### Maximum zone-centre phonon frequency without LO shift and density for crystals of space group R3m

Using VASP 6.6.1 with rev-vdW-DF2, we calculated the maximum zone-centre phonon frequency without LO shift and density of 8 crystals of space group R3m, and the results are collected in the table.

| crystal | max. phonon at Γ, no LO shift (cm⁻¹) | density (g/cm³) |
|---|---|---|
| BN | 1342 | 2.33 |
| ZrSiC2 | 851 | 4.24 |
| ZnSnO3 | 559 | 6.37 |
| Al2TeSe | 434 | 3.84 |
| ScInAsCl | 362 | 3.83 |
| MgHgS2 | 345 | 5.44 |
| PdPtS2 | 304 | 8.62 |
| BiSbSe3 | 189 | 6.73 |

PdPtS2 has the highest density in the table, at 8.62 g/cm³, and BN the lowest, at 2.33 g/cm³. Density and maximum zone-centre phonon frequency without LO shift tend to move in opposite directions here: where the density is higher, the maximum zone-centre phonon frequency without LO shift is usually lower. Consider ZrSiC2 and ScInAsCl. Although the density of ZrSiC2 is higher (4.24 g/cm³ against 3.83 g/cm³), its maximum zone-centre phonon frequency without LO shift is higher: 851 cm⁻¹ against 362 cm⁻¹.